Density of states near the Fermi level, density and volume per atom of crystals of space group Cm that contain antimony

Here are calculated values for 9 crystals of space group Cm that contain antimony, covering density of states near the Fermi level, density and volume per atom, obtained with PBEsol using Quantum ESPRESSO.

```
crystal,DOS within 0.2 eV of the Fermi level (states/eV per atom),density (g/cm³),volume per atom (Å³)
Au3Sn2Sb2,0.4,10.983,23.15
Pd3Sn2Sb2,0.4,9.224,20.58
Cu3Sn2Sb2,0.4,8.080,19.72
In2SbN,0.2,6.550,23.16
InB4Sb5,0.1,6.264,20.33
In4BiSbP2,0.1,5.784,30.57
GaInSb2,0.4,5.660,31.39
Al2GaSbN2,0.2,5.149,14.70
Al2GaSb2N,0.1,5.047,20.90
```

Of all the entries, GaInSb2 shows the largest volume per atom (31.39 Å³) and Al2GaSbN2 the smallest (14.70 Å³). Comparing the volume per atom with the density row by row, no consistent pattern shows up. Density is the mean atomic mass divided by the volume per atom. With the mass in u and the volume in Å³, multiplying by 1.6605 gives the density in g/cm³. Pd3Sn2Sb2 and InB4Sb5 are close in volume per atom (20.58 Å³ compared with 20.33 Å³) while their density values, 9.224 g/cm³ and 6.264 g/cm³, are well apart. Averaged over the 4 entries that contain indium, the volume per atom is 26.36 Å³, while the remaining crystals average 19.81 Å³.